Transverse speed of sound and minimum optical phonon frequency of crystals of space group P-6m2 that contain selenium

The transverse speed of sound and minimum optical phonon frequency given here for 10 crystals of space group P-6m2 that contain selenium are results of MACE-MPA-0 calculations run in MACE 0.3.16.

```json
[
  {"crystal": "Mn2TeSe", "transverse speed of sound (km/s)": 2.0, "min. optical phonon at Γ (cm⁻¹)": 100.91},
  {"crystal": "AlGaIn2Se6", "transverse speed of sound (km/s)": 1.6, "min. optical phonon at Γ (cm⁻¹)": -81.91},
  {"crystal": "Zn2TeSe", "transverse speed of sound (km/s)": 1.2, "min. optical phonon at Γ (cm⁻¹)": 27.10},
  {"crystal": "La2Se2S", "transverse speed of sound (km/s)": 1.7, "min. optical phonon at Γ (cm⁻¹)": -65.02},
  {"crystal": "Sc2GaInSe6", "transverse speed of sound (km/s)": 1.6, "min. optical phonon at Γ (cm⁻¹)": -103.70},
  {"crystal": "MnZnSe2", "transverse speed of sound (km/s)": 1.6, "min. optical phonon at Γ (cm⁻¹)": -101.32},
  {"crystal": "Lu2Se2S", "transverse speed of sound (km/s)": 1.8, "min. optical phonon at Γ (cm⁻¹)": 20.73},
  {"crystal": "Ca4As2Se", "transverse speed of sound (km/s)": 2.2, "min. optical phonon at Γ (cm⁻¹)": 59.06},
  {"crystal": "Li6SeC", "transverse speed of sound (km/s)": 3.0, "min. optical phonon at Γ (cm⁻¹)": 113.96},
  {"crystal": "Y2Se2S", "transverse speed of sound (km/s)": 2.0, "min. optical phonon at Γ (cm⁻¹)": -51.22}
]
```

The values of minimum optical phonon frequency span from 113.96 cm⁻¹ for Li6SeC down to -103.70 cm⁻¹ for Sc2GaInSe6. A higher transverse speed of sound mostly goes with a higher minimum optical phonon frequency in this table. Compared with Zn2TeSe, La2Se2S goes against the tendency. Its transverse speed of sound is higher (1.7 km/s against 1.2 km/s), but its minimum optical phonon frequency is lower (-65.02 cm⁻¹ against 27.10 cm⁻¹).

In the table of phonon frequencies, imaginary modes are listed as negative numbers. Such modes indicate that the structure is unstable in the given form.